Energy above the bulk, layer spacing, minimum direct gap and mean nearest-neighbour distance across sheets that contain sulfur

The energy above the bulk, layer spacing, minimum direct gap and mean nearest-neighbour distance in this table come from r2SCAN+rVV10 calculations in the unnamed plane-wave code and cover 17 sheets that contain sulfur.

\begin{tabular}{lrrrrr}
\hline
crystal & form & energy above the bulk (J/m²) & layer spacing (Å) & minimum direct gap (eV) & mean nearest-neighbour distance (Å) \\
\hline
Zr3SnS8 & 3 layers & 0.29 & 5.91 & 0.3 & 2.5690 \\
Sb4Te4SeS & 2 layers & 0.29 & 10.25 & 0.7 & 2.8005 \\
Mo2Te3S & 2 layers & 0.38 & 7.05 & 0.8 & 2.5623 \\
Ge2SnSe3S3 & 2 layers & 0.29 & 6.09 & 0.9 & 2.4947 \\
SnSeS & 4 layers & 0.29 & 6.11 & 1.1 & 2.6279 \\
Nb2S5 & 2 layers & 0.25 & 5.95 & 1.1 & 2.2575 \\
ZrSnS4 & 3 layers & 0.28 & 5.93 & 1.2 & 2.5560 \\
AgBP2S6 & 3 layers & 0.25 & 6.40 & 1.4 & 2.0387 \\
MoSeS & 5 layers & 0.37 & 6.40 & 1.4 & 2.4416 \\
W4S3O5 & 2 layers & 0.32 & 5.99 & 1.4 & 2.1132 \\
In6Se5S & 2 layers & 0.26 & 8.38 & 1.6 & 2.6122 \\
MoS2 & 5 layers & 0.38 & 6.21 & 1.6 & 2.4034 \\
GaIn3Se3S & 2 layers & 0.25 & 8.27 & 1.6 & 2.5213 \\
SnS & 2 layers & 0.53 & 5.61 & 1.7 & 2.5973 \\
WS2 & 2 layers & 0.37 & 6.27 & 1.9 & 2.4064 \\
SnS2 & 2 layers & 0.27 & 5.98 & 2.1 & 2.5703 \\
HfS2 & 4 layers & 0.31 & 5.89 & 2.2 & 2.5423 \\
\hline
\end{tabular}

The largest minimum direct gap in the table belongs to HfS2 (2.2 eV), the smallest to Zr3SnS8 (0.3 eV). In this set, layer spacing and minimum direct gap do not seem to be related in any clear way. With almost equal layer spacings, 5.91 Å for Zr3SnS8 and 5.98 Å for SnS2, the two still differ clearly in minimum direct gap: 0.3 eV against 2.1 eV.